**Calculated surface energy and mean nearest-neighbour distance for a set of films with (11-20) faces that contain sulfur**

We report the surface energy and mean nearest-neighbour distance of 18 films with (11-20) faces that contain sulfur. All values were obtained from MACE-MPA-0 calculations performed with MACE 0.3.16.

| crystal | crystal structure | film | surface energy (J/m²) | mean nearest-neighbour distance (Å) |
|---|---|---|---|---|
| Cd4HgS5(11-20) | R3m | 6.2 Å | 0.340 | 2.52 |
| ZnHgSeS(11-20) | P3m1 | 4.1 Å | 0.149 | 2.39 |
| MnCoS2(11-20) | R-3m | 5.3 Å | 0.531 | 2.30 |
| HgPbS2(11-20) | R3m | 4.1 Å | 0.119 | 2.46 |
| CrCuS2(11-20) | R3m | 3.5 Å | 0.401 | 2.25 |
| Sn2Pb3Se4S(11-20) | R3m | 4.2 Å | 0.131 | 2.76 |
| ZnS(11-20) | P6_3mc | 3.8 Å | 0.310 | 2.28 |
| Nb4CS2N(11-20) | P-3m1 | 6.6 Å | 1.444 | 2.22 |
| Pb3Se2S(11-20) | P-3m1 | 8.5 Å | 0.213 | 2.82 |
| Zn5TeSe2S2(11-20) | R3m | 7.9 Å | 0.228 | 2.39 |
| MgBeHgS3(11-20) | P3m1 | 5.8 Å | 0.273 | 2.26 |
| ZnHg4S5(11-20) | R3m | 6.2 Å | 0.197 | 2.47 |
| Zn4CdS5(11-20) | R3m | 5.8 Å | 0.396 | 2.33 |
| GaCuSO(11-20) | P3m1 | 6.9 Å | -0.072 | 2.03 |
| CdS(11-20) | wurtzite | 10.3 Å | 0.293 | 2.53 |
| NaBiS2(11-20) | R-3m | 8.0 Å | 0.364 | 2.64 |
| MgCdSeS(11-20) | P3m1 | 16.7 Å | 0.354 | 2.51 |
| MgSnCS(11-20) | R3m | 5.7 Å | -0.212 | 2.08 |

The highest surface energy in the table, 1.444 J/m², belongs to Nb4CS2N(11-20), and the lowest, -0.212 J/m², to MgSnCS(11-20). Within this table, no clear relation between the surface energy and the mean nearest-neighbour distance is apparent.